# Crystals of four elements: minimum direct gap and effective hole mass

This table holds calculated minimum direct gap and effective hole mass for 7 crystals of four elements. The method is PBEsol+U, and the program is SIESTA. Structure relaxation was done separately, with PBE.

| crystal | minimum direct gap (eV) | hole mass (mₑ) |
|---|---|---|
| Cu2H2SO (Pm) | 0.4 | 0.556 |
| KSn2BiO6 (C2/m) | 1.9 | 1.402 |
| Ti2CdGeO6 (R3) | 2.1 | 2.800 |
| ZrHfGeO6 (P3m1) | 2.1 | 0.965 |
| Ti2SnPb3O9 (P4mm) | 2.2 | 0.703 |
| KTi2BiO6 (C2/m) | 2.8 | 0.710 |
| KHf2BiO6 (C2/m) | 3.2 | 0.690 |

Between the minimum direct gap and the effective hole mass there is no clear pattern here. The 3 crystals that contain potassium have a mean minimum direct gap of 2.6 eV. The others average 1.7 eV. The minimum direct gap ranges from 0.4 eV for Cu2H2SO up to 3.2 eV for KHf2BiO6.